**Table of volume per atom, formation energy and density for crystals that contain beryllium**

I calculated the volume per atom, formation energy and density of 9 crystals that contain beryllium with MACE-MPA-0, using MACE 0.3.16, and put the results in the table below. The mean atomic mass in the table is taken from the formula and is not a calculation result.

| crystal | structure | mean atomic mass (u) | volume per atom (Å³) | formation energy (eV/atom) | density (g/cm³) |
|---|---|---|---|---|---|
| BeO | wurtzite | 13 | 7.07 | -2.8810 | 2.9 |
| BeSO4 | I-4 | 18 | 12.37 | -2.0147 | 2.4 |
| ZnBe10CdO12 | P1 | 19 | 8.18 | -2.4988 | 3.9 |
| Be2Ge | antifluorite | 30 | 12.70 | 0.2486 | 4.0 |
| Ti3Be2Ga | P-3m1 | 39 | 13.63 | -0.2118 | 4.7 |
| Mg4BeSe5 | I-4 | 50 | 24.97 | -1.1434 | 3.3 |
| Be2Cd2TeS3 | P3m1 | 58 | 21.57 | -0.5756 | 4.5 |
| LaYBe3As4 | P-6m2 | 62 | 23.38 | -0.5711 | 4.4 |
| BeAu4O6 | R-3m | 81 | 15.10 | -0.4510 | 8.9 |

BeAu4O6 has the highest density in the table at 8.9 g/cm³, and BeSO4 has the lowest density at 2.4 g/cm³. In general, the mean atomic mass and the density go up together here. Where the mean atomic mass is higher, the density tends to be higher too. One case that doesn't fit is Mg4BeSe5 compared with Be2Ge. The mean atomic mass of Mg4BeSe5 is 50 u and that of Be2Ge is 30 u, but the density of Mg4BeSe5 (3.3 g/cm³) is lower than the 4.0 g/cm³ of Be2Ge. The volume per atom explains it. For Mg4BeSe5 it is 24.97 Å³, compared with 12.70 Å³ for Be2Ge, and that more than makes up for the heavier atoms of Mg4BeSe5.